## Crystals of two elements: mean nearest-neighbour distance and density

Calculations with PET-MAD-S 1.6 in UPET 0.3.1 give the mean nearest-neighbour distance and density shown here. The set holds 12 crystals of two elements. Mean atomic mass needs no calculation. The formula alone gives it.

```
crystal	structure	mean atomic mass (u)	mean nearest-neighbour distance (Å)	density (g/cm³)
TiO2	P1	26.6	1.8101	1.8
WN2	Fd-3m	70.6	1.8447	4.5
TaB	Cmcm	95.9	2.1435	14.2
Co3Si	P6_3/mmc	51.2	2.4085	8.4
Si3Sn2	Cm	64.3	2.4683	4.2
Pd2Si	P6_3/mmc	80.3	2.5305	9.5
Ti3Sb	Pm-3n	66.3	2.6768	6.3
ReTe2	Pa-3	147.1	2.6942	10.6
TaNb5	P2/m	107.6	2.8483	9.8
Ga3Cd5	Pmmm	96.4	2.9769	7.8
Ca2Sn	P6_3/mmc	66.3	3.2628	3.7
NaSb	P4/mmm	72.4	3.2834	4.7
```

The highest density belongs to TaB (14.2 g/cm³). The lowest density belongs to TiO2 (1.8 g/cm³). There is a tendency here. Crystals with a higher density mostly show a higher mean atomic mass too. One exception is Co3Si compared with WN2. The density of Co3Si is higher (8.4 g/cm³ against 4.5 g/cm³). Its mean atomic mass, 51.2 u, is still lower than the 70.6 u of WN2. Although its atoms are heavier, WN2 is less dense than Co3Si. The reason lies in the volumes. Each atom in WN2 takes up 25.77 Å³, each in Co3Si only 10.12 Å³. Dividing mean atomic mass by volume per atom gives the density.